Table of density and volume per atom, calculated with PET-OMat-S in UPET, covering 17 crystals that contain cobalt. The mean atomic mass is not a calculated result but follows from the formula.

```
crystal	mean atomic mass (u)	density (g/cm³)	volume per atom (Å³)
Al10CoW (R-3)	42.72	4.69	15.136
FeCoPdRh (Pmmm)	81.03	10.13	13.287
Fe3CoNi4 (Pm)	57.66	9.05	10.585
Co2NiAg (I4/mmm)	71.11	9.40	12.567
Fe3CoNi2 (C2/m)	57.31	8.46	11.248
Al2FeCo (Heusler)	42.19	6.00	11.674
FeCo3Si2 (P3m1)	48.14	7.46	10.715
CrCo3Si4 (R3)	42.64	6.26	11.303
Ti3NbCo8 (R3m)	59.00	7.94	12.334
MnGa2Co (P4/mmm)	63.33	8.28	12.698
CoNi2Cu2Pt (P3m1)	83.08	11.32	12.186
La2CoSnO6 (Fm-3m)	55.15	6.93	13.217
Al2CoPtRu2 (P4mm)	85.02	10.45	13.512
VCo3 (I4/mmm)	56.94	8.54	11.077
Co2CuAgSn4 (P2/m)	95.52	8.25	19.222
Fe2Co6Ni6PdPt (I-42m)	69.93	10.05	11.553
CoCuSn2 (Pmn2_1)	89.97	8.69	17.199
```

Where the mean atomic mass is higher, the density tends to be higher as well. Co2CuAgSn4 goes against this: its mean atomic mass is higher than that of Fe2Co6Ni6PdPt (95.52 u against 69.93 u), yet its density of 8.25 g/cm³ is lower than the 10.05 g/cm³ of Fe2Co6Ni6PdPt. Co2CuAgSn4 is the less dense of the two even though its atoms are heavier. The reason is that they take up more room: 19.222 Å³ per atom against 11.553 Å³ for Fe2Co6Ni6PdPt. Mean density: 10.61 g/cm³ for the 3 crystals that contain platinum, 7.86 g/cm³ for the rest. Range of density: from 4.69 g/cm³ for Al10CoW up to 11.32 g/cm³ for CoNi2Cu2Pt. Not all of these crystals need be possible to make. The calculations do not settle that, and some exist only on paper.